Calculated values of change in volume per atom, distance to the site's neighbours and maximum gap near the Fermi level for 10 point defects in crystals that contain sulfur are given below. All runs used r2SCAN+D3(BJ) in GPAW 26.7.0.

<table>
<tr><th>crystal</th><th>crystal structure</th><th>defect</th><th>change in volume (%)</th><th>mean distance to neighbours (Å)</th><th>max. gap near the Fermi level (eV)</th></tr>
<tr><td>MoS2</td><td>P6_3/mmc</td><td>12.5% Cu</td><td>0.71</td><td>2.4128</td><td>0.30</td></tr>
<tr><td>Mo2Se3S</td><td>P3m1</td><td>Br-doped, cell of 24 atoms</td><td>1.69</td><td>2.6418</td><td>0.60</td></tr>
<tr><td>Sn2Se3S</td><td>Pc</td><td>25% Sb</td><td>1.07</td><td>2.7212</td><td>0.21</td></tr>
<tr><td>Ga4Se3S</td><td>Pm</td><td>Br-doped, cell of 32 atoms</td><td>0.01</td><td>2.6365</td><td>1.39</td></tr>
<tr><td>SnS2</td><td>Fd-3m</td><td>25% Al</td><td>-5.16</td><td>2.4285</td><td>1.22</td></tr>
<tr><td>GaInS2</td><td>P-6m2</td><td>25% P</td><td>0.95</td><td>2.2939</td><td>0.70</td></tr>
<tr><td>WMoS4</td><td>P-6m2</td><td>25% Cl</td><td>1.63</td><td>2.5628</td><td>0.24</td></tr>
<tr><td>HfS2</td><td>CdI2 type</td><td>Rh-doped, cell of 27 atoms</td><td>-3.57</td><td>2.4457</td><td>1.40</td></tr>
<tr><td>Sb4Se3S3</td><td>P2_1/m</td><td>12.5% Cd</td><td>-2.07</td><td>2.7805</td><td>0.93</td></tr>
<tr><td>HfSnS4</td><td>P-3m1</td><td>Zr-doped, cell of 24 atoms</td><td>0.10</td><td>2.5616</td><td>1.31</td></tr>
</table>

At the top of the range for change in volume per atom stood Br-doped Mo2Se3S with 1.69 %, and at the bottom stood SnS2 with 25% Al with -5.16 %. Crystals with a larger change in volume per atom mostly had a smaller maximum gap near the Fermi level.

Br-doped Mo2Se3S and Sn2Se3S with 25% Sb were one exception. Although Br-doped Mo2Se3S had the larger change in volume per atom (1.69 %, against 1.07 % for Sn2Se3S with 25% Sb), its maximum gap near the Fermi level of 0.60 eV was larger than the 0.21 eV of Sn2Se3S with 25% Sb. For Br-doped Ga4Se3S and SnS2 with 25% Al the tendency did not hold either. The change in volume per atom was 0.01 % for Br-doped Ga4Se3S and -5.16 % for SnS2 with 25% Al, so the change in volume per atom of Br-doped Ga4Se3S was larger. The maximum gap near the Fermi level was 1.39 eV for Br-doped Ga4Se3S and 1.22 eV for SnS2 with 25% Al, so the maximum gap near the Fermi level of Br-doped Ga4Se3S was larger. Averaged over the 3 crystals that contain molybdenum, the change in volume per atom was 1.34 %, against -1.24 % for the rest.